Crystals of space group I-42d: longitudinal speed of sound and elastic constant C12

For 8 crystals of space group I-42d we now have longitudinal speed of sound and elastic constant C12, calculated at the SevenNet-0 level in SevenNet. They are all in the table.

| crystal | longitudinal speed of sound (km/s) | C12 (GPa) |
|---|---|---|
| MgGeAs2 | 4.1 | 46.3 |
| BeGeN2 | 8.5 | 151.6 |
| MgSiP2 | 6.8 | 61.5 |
| CdSiP2 | 5.1 | 56.8 |
| GaBAs2 | 4.8 | 68.4 |
| Si2PbN4 | 6.0 | 109.7 |
| MgGeN2 | 7.5 | 105.5 |
| ZnBeS2 | 6.2 | 59.0 |

The longitudinal speed of sound of BeGeN2 is highest in the table at 8.5 km/s, while that of MgGeAs2 is lowest at 4.1 km/s. Roughly speaking, elastic constant C12 follows longitudinal speed of sound: a higher longitudinal speed of sound mostly goes with a higher elastic constant C12.

Not every pair follows it. For MgSiP2 the longitudinal speed of sound is 6.8 km/s and for Si2PbN4 it is 6.0 km/s, but the elastic constant C12 of MgSiP2 (61.5 GPa) is lower than that of Si2PbN4 (109.7 GPa). Same story for ZnBeS2 versus GaBAs2. The longitudinal speed of sound of ZnBeS2 is higher, 6.2 km/s compared with 4.8 km/s, but its elastic constant C12 is lower, at 59.0 GPa against 68.4 GPa for GaBAs2. Mean longitudinal speed of sound: 7.3 km/s for the 3 crystals that contain nitrogen, 5.4 km/s for all others.